### Computed density of states near the Fermi level and maximum atomic spin moment of crystals of space group Pm-3m that contain carbon

We look at 7 crystals of space group Pm-3m that contain carbon in this table. The density of states near the Fermi level and maximum atomic spin moment were calculated with r2SCAN, using VASP. The mean atomic mass is listed for comparison. It is worked out from the formula alone.

```
crystal,DOS within 0.2 eV of the Fermi level (states/eV per atom),max. spin moment of an atom (μB),mean atomic mass (u)
ZnCo3C,0.68,1.596,50.84
ZnFe3C,0.79,2.429,48.99
Co3SnC,0.38,1.014,61.50
InFe3C,0.89,2.378,58.87
AlFe3C,0.76,2.106,41.31
Co3HgC,0.51,1.686,77.88
Mn3AlC,0.55,3.244,40.76
```

The largest maximum atomic spin moment belongs to Mn3AlC (3.244 μB). The smallest maximum atomic spin moment belongs to Co3SnC (1.014 μB). In most cases a higher mean atomic mass goes with a smaller maximum atomic spin moment. ZnFe3C and AlFe3C break the pattern. ZnFe3C has the higher mean atomic mass, at 48.99 u against 41.31 u. Its maximum atomic spin moment, 2.429 μB, is larger than the 2.106 μB of AlFe3C. Among the crystals that contain cobalt, 3 in all, the mean maximum atomic spin moment is 1.432 μB. Among the others it is 2.539 μB.